### Electron affinity and band gap for films with (001) faces

For 7 films with (001) faces, electron affinity and band gap were calculated with PBEsol, using Quantum ESPRESSO 7.5.

```
crystal	crystal structure	film	electron affinity (eV)	band gap (eV)
BeO(001)	P4_2/mnm	8.1 Å	1.60	5.5
ZrHfO4(001)	–	7 Å, O at the surface	2.19	3.7
Mg4ZnO5(001)	Immm	7.5 Å	3.03	1.6
PbSe(001)	rock salt	9.3 Å	3.77	0.7
Li2PtF6(001)	P4_2/mnm	18.3 Å	4.59	2.3
Ti3V2O10(001)	–	7 Å, V at the surface	4.82	0.2
TiO2(001)	I4_1/amd	19.1 Å	4.84	1.4
```

The electron affinity is largest for TiO2(001), at 4.84 eV, and smallest for BeO(001), at 1.60 eV. A smaller band gap is mostly found in crystals whose electron affinity is larger. Compare Li2PtF6(001) and Mg4ZnO5(001): the electron affinity is larger for Li2PtF6(001) (4.59 eV, against 3.03 eV), but the band gap is larger (2.3 eV, against 1.6 eV).